## Outward shift of the neighbours, maximum shift of a host atom and defect formation energy of point defects in crystals that contain ruthenium

The table below gives the outward shift of the neighbours, maximum shift of a host atom and defect formation energy of 12 point defects in crystals that contain ruthenium, calculated with MACE-MPA-0 in MACE 0.3.16.

```json
[
  {"crystal": "IrRu", "crystal structure": "WC type", "defect": "Ir-on-Ru antisite, cell of 36 atoms", "mean outward shift of neighbours (Å)": 0.01, "max. shift of a host atom (Å)": 0.011, "defect formation energy (eV)": 0.13},
  {"crystal": "Al6CoRh2Ru3", "crystal structure": "Cmmm", "defect": "Ru vacancy (site 1 of 2), cell of 35 atoms", "mean outward shift of neighbours (Å)": -0.02, "max. shift of a host atom (Å)": 0.031, "defect formation energy (eV)": 1.65},
  {"crystal": "Pd3Ru", "crystal structure": "P6_3/mmc", "defect": "Pd-on-Ru antisite, cell of 24 atoms", "mean outward shift of neighbours (Å)": 0.03, "max. shift of a host atom (Å)": 0.033, "defect formation energy (eV)": -1.18},
  {"crystal": "Al6CoNiRu4", "crystal structure": "Cmmm", "defect": "Co-on-Al antisite (14-fold site), cell of 36 atoms", "mean outward shift of neighbours (Å)": -0.01, "max. shift of a host atom (Å)": 0.048, "defect formation energy (eV)": 2.21},
  {"crystal": "RuSi", "crystal structure": "CsCl type", "defect": "Si-on-Ru antisite, cell of 32 atoms", "mean outward shift of neighbours (Å)": 0.07, "max. shift of a host atom (Å)": 0.070, "defect formation energy (eV)": 2.59},
  {"crystal": "Al2NiRu", "crystal structure": "P4/mmm", "defect": "Ni-on-Al antisite, cell of 32 atoms", "mean outward shift of neighbours (Å)": -0.01, "max. shift of a host atom (Å)": 0.082, "defect formation energy (eV)": 1.77},
  {"crystal": "IrRuO4", "crystal structure": "P-42_1m", "defect": "O vacancy (next to 1 Ir and 2 Ru), cell of 23 atoms", "mean outward shift of neighbours (Å)": -0.02, "max. shift of a host atom (Å)": 0.113, "defect formation energy (eV)": 3.71},
  {"crystal": "Ba3ZnRu2O9", "crystal structure": "P-3m1", "defect": "O vacancy (next to 2 Ru), cell of 29 atoms", "mean outward shift of neighbours (Å)": 0.11, "max. shift of a host atom (Å)": 0.120, "defect formation energy (eV)": 3.01},
  {"crystal": "PtRuO4", "crystal structure": "Cmmm", "defect": "Pt vacancy, cell of 23 atoms", "mean outward shift of neighbours (Å)": 0.11, "max. shift of a host atom (Å)": 0.158, "defect formation energy (eV)": 2.34},
  {"crystal": "Al2Ru", "crystal structure": "I4/mmm", "defect": "Ru-on-Al antisite, −0.5% biaxial strain in the (001) plane, cell of 27 atoms", "mean outward shift of neighbours (Å)": -0.01, "max. shift of a host atom (Å)": 0.285, "defect formation energy (eV)": 0.39},
  {"crystal": "Ba3LiRu2O9", "crystal structure": "P6_3/mmc", "defect": "Ba vacancy (site 2 of 2), cell of 29 atoms", "mean outward shift of neighbours (Å)": 0.03, "max. shift of a host atom (Å)": 0.378, "defect formation energy (eV)": 6.85},
  {"crystal": "Sr2LaRuO6", "crystal structure": "R-3", "defect": "O vacancy, cell of 29 atoms", "mean outward shift of neighbours (Å)": -0.05, "max. shift of a host atom (Å)": 1.224, "defect formation energy (eV)": 3.26}
]
```

The defect formation energy and the maximum shift of a host atom broadly rise together: entries whose defect formation energy is higher mostly have a maximum shift of a host atom that is larger too. One departure from the trend involves the Si-on-Ru antisite in RuSi and the Ru-on-Al antisite in Al2Ru. The defect formation energy is 2.59 eV for the Si-on-Ru antisite in RuSi and 0.39 eV for the Ru-on-Al antisite in Al2Ru, whereas the maximum shift of a host atom is 0.070 Å and 0.285 Å respectively, so the maximum shift of a host atom of the Si-on-Ru antisite in RuSi is smaller despite its higher defect formation energy.